The table lists the distance to the site's neighbours, maximum atomic spin moment and maximum gap near the Fermi level of 7 point defects in crystals that contain copper, calculated with HSE06 in the unnamed plane-wave code.

| crystal | crystal structure | defect | mean distance to neighbours (Å) | max. spin moment of an atom (μB) | max. gap near the Fermi level (eV) |
|---|---|---|---|---|---|
| CuInS2 | I-42d | Ru-doped, cell of 40 atoms | 2.423 | 2.1 | 0.95 |
| Cu2ZnSnSe4 | I-4 | Mo-doped, cell of 32 atoms | 2.443 | 1.5 | 1.12 |
| InCuSe2 | I-42d | 25% Ni | 2.449 | 1.0 | 0.58 |
| AlCuO2 | P6_3/mmc | Pd-doped, cell of 32 atoms | 1.987 | 0.4 | 1.10 |
| CsCuC2 | P4_2/mmc | P-doped, cell of 32 atoms | 1.619 | 0.3 | 1.76 |
| CuPN2 | I-42d | Se-doped, cell of 40 atoms | 2.204 | 0.2 | 1.18 |
| Cu2ZnSnS4 | I-4 | Bi-doped, cell of 40 atoms | 2.600 | 0.1 | 0.83 |

The data show a tendency for the distance to the site's neighbours to be smaller in crystals whose maximum gap near the Fermi level is larger. Mo-doped Cu2ZnSnSe4 and Ru-doped CuInS2 depart from this tendency. Mo-doped Cu2ZnSnSe4 has the larger maximum gap near the Fermi level (1.12 eV against 0.95 eV), yet its distance to the site's neighbours (2.443 Å) is larger than that of Ru-doped CuInS2 (2.423 Å). The maximum gap near the Fermi level ranges from 0.58 eV for InCuSe2 with 25% Ni to 1.76 eV for P-doped CsCuC2.